**Volume per atom and density computed for a set of crystals with the rock-salt structure that contain arsenic**

For this entry we calculated the volume per atom and density of 13 crystals with the rock-salt structure that contain arsenic, using PET-MAD-S 1.6 as implemented in UPET. The mean atomic mass column is taken from the formula, not from any of the runs.

```
crystal	volume per atom (Å³)	mean atomic mass (u)	density (g/cm³)
BAs	12.0	43	5.945
TiAs	17.4	61	5.874
NbAs	18.3	84	7.617
AlAs	18.3	51	4.619
GaAs	18.9	72	6.366
GeAs	19.4	74	6.321
ZrAs	20.4	83	6.758
ScAs	20.6	60	4.827
CdAs	21.9	94	7.105
InAs	23.0	95	6.855
SnAs	23.9	97	6.726
YAs	24.6	82	5.519
LaAs	29.1	107	6.096
```

Crystals with a higher mean atomic mass tend to have a larger volume per atom as well, though this is a tendency and not a strict rule. Take NbAs (mean atomic mass 84 u, volume per atom 18.3 Å³) and ScAs (mean atomic mass 60 u, volume per atom 20.6 Å³). The first has the higher mean atomic mass, but its volume per atom is smaller, which goes against the trend. A further exception comes from comparing CdAs with YAs. For mean atomic mass, CdAs reaches 94 u and YAs reaches 82 u, so the mean atomic mass of CdAs is higher. Even so, the volume per atom of CdAs (21.9 Å³) is smaller than that of YAs (24.6 Å³). Each step down the group in ScAs 20.6 Å³, YAs 24.6 Å³, LaAs 29.1 Å³ brings a higher value of the volume per atom. The largest volume per atom belongs to LaAs, with 29.1 Å³, and the smallest volume per atom to BAs, with 12.0 Å³.